**Crystals that contain silver: calculated Young's modulus, transverse speed of sound and Poisson's ratio**

Each row of the table below is one of 18 crystals that contain silver. The columns give the Young's modulus, transverse speed of sound and Poisson's ratio, which we calculated with PBEsol in Quantum ESPRESSO. These results did not show whether each of the crystals can be made in practice, and some of them exist only on paper.

| crystal | structure | Young's modulus (GPa) | transverse speed of sound (km/s) | Poisson's ratio |
|---|---|---|---|---|
| SrAgO2 | P4/mmm | 135.93 | 2.85 | 0.287 |
| K4Ag2BiAs | Amm2 | 24.26 | 1.48 | 0.291 |
| Sc4Cu3Ag | Im-3m | 106.20 | 2.64 | 0.320 |
| SrAg2S2 | P-3m1 | 71.21 | 2.17 | 0.320 |
| AlAgS2 | P3m1 | 94.08 | 2.78 | 0.322 |
| AgIr3 | Cu3Au type | 314.42 | 2.47 | 0.326 |
| InTlAg2I4 | I422 | 25.02 | 1.17 | 0.326 |
| Y3InAg2 | P-3m1 | 69.46 | 1.93 | 0.338 |
| AlAg | WC type | 97.73 | 2.29 | 0.347 |
| AgPtMo6 | Pm-3 | 228.74 | 2.66 | 0.358 |
| AlCd2AgSe4 | I-42m | 45.53 | 1.76 | 0.367 |
| Cu3AgI4 | P-43m | 34.63 | 1.45 | 0.371 |
| Al3Ag | I4/mmm | 70.35 | 2.32 | 0.372 |
| InAgSe2 | R-3m | 54.19 | 1.64 | 0.379 |
| Ag3Sn | Cu3Au type | 76.47 | 1.65 | 0.379 |
| Ag2Te | P2_1/c | 50.08 | 1.44 | 0.384 |
| TlAgGeF6 | F-43m | 22.02 | 1.19 | 0.419 |
| AgCl | zinc blende | 6.85 | 0.71 | 0.471 |

Looking down the Young's modulus column, we found the largest value for AgIr3 (314.42 GPa) and the smallest for AgCl (6.85 GPa). The Young's modulus and the transverse speed of sound tended to move together. Crystals whose Young's modulus was higher mostly had a transverse speed of sound that was higher.

The trend breaks for AgIr3 and AlAgS2. Although the Young's modulus of AgIr3 is higher (314.42 GPa, compared with 94.08 GPa for AlAgS2), the transverse speed of sound of AgIr3 is lower (2.47 km/s, compared with 2.78 km/s). InAgSe2 was also an exception: its Young's modulus was higher than that of AlCd2AgSe4 (54.19 GPa against 45.53 GPa), yet its transverse speed of sound was lower (1.64 km/s against 1.76 km/s).